## Table: density and band gap for crystals with the fluorite structure

For this entry we calculated the density and band gap of 7 crystals with the fluorite structure, using PBE as implemented in the unnamed code. The mean atomic mass column is taken from the formula, not from any of the runs.

\begin{tabular}{lrrr}
\hline
crystal & density (g/cm³) & band gap (eV) & mean atomic mass (u) \\
\hline
YTl2 & 8.55 & 0.0 & 165.89 \\
MgI2 & 4.33 & 0.6 & 92.70 \\
CaF2 & 3.10 & 7.1 & 26.02 \\
SrF2 & 4.15 & 6.8 & 41.87 \\
MgF2 & 3.31 & 6.2 & 20.77 \\
ZrSi2 & 3.93 & 0.0 & 49.13 \\
TiTe2 & 6.17 & 0.0 & 101.02 \\
\hline
\end{tabular}

For MgF2 6.2 eV, CaF2 7.1 eV, SrF2 6.8 eV, where one element steps down its group, the band gap follows no single direction. There is a rough trend in the table: a larger band gap mostly comes with a lower mean atomic mass. For MgI2 and ZrSi2 the rule breaks down. The band gap is 0.6 eV for MgI2 and 0.0 eV for ZrSi2, while the mean atomic mass is 92.70 u for MgI2 and 49.13 u for ZrSi2, so the mean atomic mass of MgI2 is higher. Split the table in two: the 3 crystals that contain fluorine average 6.7 eV in band gap, and the rest average 0.1 eV.